## Birefringence, electronic permittivity and band gap of crystals that contain barium

This table covers 8 crystals that contain barium. Listed are birefringence, electronic permittivity and band gap, calculated at the r2SCAN level with the unnamed plane-wave code.

| crystal | structure | birefringence, extraordinary less ordinary index | electronic relative permittivity | band gap (eV) |
|---|---|---|---|---|
| BaTiF6 | R-3m | 0.04 | 2.530 | 5.0 |
| BaSr5O6 | P-62m | 0.03 | 3.735 | 3.3 |
| Ba3SrO4 | Pm-3m | 0.00 | 3.800 | 2.5 |
| Ba2TaAsO6 | Fm-3m | 0.00 | 5.738 | 2.6 |
| BaSrZrPdO6 | F-43m | 0.00 | 6.104 | 1.6 |
| Ba2IClF2 | P4mm | -0.04 | 3.053 | 5.0 |
| BaPb3O4 | I4mm | -0.16 | 5.353 | 2.3 |
| BaSrCu2S2F2 | P4mm | -0.34 | 5.008 | 2.0 |

In most pairs of crystals, the one with the larger band gap has the lower electronic permittivity. An exception: Ba2TaAsO6 has a band gap of 2.6 eV against 2.0 eV for BaSrCu2S2F2, so the larger value, but an electronic permittivity of 5.738 against 5.008, which is higher.